Below are the mean nearest-neighbour distance, ionisation energy and band gap of 10 films that contain selenium, each obtained from a PBE calculation in VASP.

| crystal | crystal structure | film | mean nearest-neighbour distance (Å) | ionisation energy (eV) | band gap (eV) |
|---|---|---|---|---|---|
| Pb3SeS2(110) | I4/mmm | 9.1 Å | 2.94 | 4.49 | 0.9 |
| Pb3TeSe2(100) | Immm | 4.5 Å | 2.89 | 4.61 | 1.2 |
| Pb2SeS(110) | P4/mmm | 12.0 Å | 2.81 | 4.47 | 1.1 |
| Hg2TeSe(11-20) | P3m1 | 6.9 Å | 2.70 | 5.38 | 1.0 |
| In2Se3(110) | Imm2 | 11.6 Å | 2.57 | 6.00 | 1.3 |
| Mg2SeS(11-20) | P3m1 | 12.5 Å | 2.46 | 6.32 | 3.0 |
| GaCuSe2(110) | I-42d | 8.0 Å | 2.39 | 5.15 | 1.0 |
| MgZnSeS(11-20) | R3m | 6.0 Å | 2.38 | 5.98 | 2.5 |
| Mg3Si3Se2O7(001) | – | 7 Å, Se at the surface | 1.89 | 4.90 | 1.0 |
| Si2SeO3(001) | – | 7 Å, Se at the surface | 1.70 | 6.44 | 2.4 |

For Mg2SeS(11-20) the band gap is 3.0 eV, the largest band gap listed. For Pb3SeS2(110) it is 0.9 eV, the smallest band gap listed. In most cases, the ionisation energy is higher where the band gap is larger. Pb3TeSe2(100) runs against this: its band gap is larger than that of Hg2TeSe(11-20) (1.2 eV against 1.0 eV), yet its ionisation energy is lower (4.61 eV against 5.38 eV). The mean band gap is 2.2 eV among the 3 crystals that contain magnesium and 1.3 eV among the others.